**Calculated work function and density of states near the Fermi level of films that contain aluminium**

Calculated work function and density of states near the Fermi level are given for 18 films that contain aluminium. The calculations used WC and were run in GPAW. All calculations used geometries relaxed beforehand with PBEsol.

| crystal | crystal structure | film | work function (eV) | DOS within 0.2 eV of the Fermi level (states/eV per atom) |
|---|---|---|---|---|
| SrAl2Si2(11-20) | P-3m1 | 6.3 Å | 3.81 | 0.26 |
| Al3Ga3Cu3Ir(11-20) | – | 8 Å, Ga at the surface | 4.68 | 0.27 |
| Al6Cu3Ir(11-20) | – | 8 Å, Al at the surface | 4.67 | 0.28 |
| Al4In8Cu3Ag3(100) | – | 10 Å, Al at the surface | 4.19 | 0.30 |
| Al2NiCu(110) | P4/mmm | 4.1 Å | 4.76 | 0.36 |
| Al2Cu(101) | I4/mcm | 7.5 Å | 4.50 | 0.36 |
| Mg2Al3Ga5Au5(110) | – | 11 Å, Mg at the surface | 4.21 | 0.38 |
| Al3Rh(111) | Cu3Au type | 8.9 Å | 4.41 | 0.40 |
| AlGaAu(110) | half-Heusler | 4.3 Å | 4.49 | 0.46 |
| TiAl2(010) | Cmmm | 12.1 Å | 4.29 | 0.47 |
| LaAl3Cu(100) | I4mm | 10.6 Å | 3.94 | 0.51 |
| ScAl(110) | CsCl type | 21.3 Å | 3.70 | 0.52 |
| MnAl2Cu(110) | P4/mmm | 7.9 Å | 4.64 | 0.57 |
| TiAlRu2(110) | – | 9 Å, Al at the surface | 4.69 | 0.62 |
| Ta10Al2B3P5(11-20) | – | 8 Å, Al at the surface | 4.74 | 0.62 |
| Y2Mn2AlSb(010) | Amm2 | 7.9 Å | 3.43 | 0.85 |
| AlGaRu2(110) | P4/mmm | 6.3 Å | 4.76 | 1.00 |
| TiAl3(100) | I4/mmm | 3.8 Å | 4.25 | 1.06 |

With almost equal work functions, 4.67 eV for Al6Cu3Ir(11-20) and 4.69 eV for TiAlRu2(110), the two crystals differ clearly in density of states near the Fermi level, at 0.28 states/eV per atom and 0.62 states/eV per atom. Within this set, the density of states near the Fermi level does not follow the work function in any evident way.